Calculated values (PBE+D3(BJ), GPAW) of the net spin moment per atom and formation energy are listed for 9 crystals of three elements. The column of mean atomic mass is derived from the formula alone.

| crystal | structure | net moment per atom (μB) | formation energy (eV/atom) | mean atomic mass (u) |
|---|---|---|---|---|
| VAsSe4 | P-6m2 | 0.2 | -0.248 | 74 |
| Ni3CuI8 | C2/m | 0.4 | -0.403 | 105 |
| VInTe4 | P2/m | 0.1 | -0.169 | 113 |
| VSeS | P6_3mc | 0.3 | -0.848 | 54 |
| VPt3Te8 | P2/m | 0.2 | -0.335 | 138 |
| BeCuCl4 | P-4m2 | 0.1 | -0.970 | 36 |
| TiVCl6 | P-31m | 0.3 | -1.542 | 39 |
| VPt2Se6 | P-3m1 | 0.1 | -0.434 | 102 |
| VPt3S8 | P2/m | 0.1 | -0.528 | 74 |

The formation energy is highest for VInTe4 (-0.169 eV/atom) and lowest for TiVCl6 (-1.542 eV/atom). Crystals with a higher mean atomic mass mostly have a higher formation energy as well. An exception: the mean atomic mass of Ni3CuI8 is higher than that of VAsSe4 (105 u against 74 u), but its formation energy is lower (-0.403 eV/atom against -0.248 eV/atom).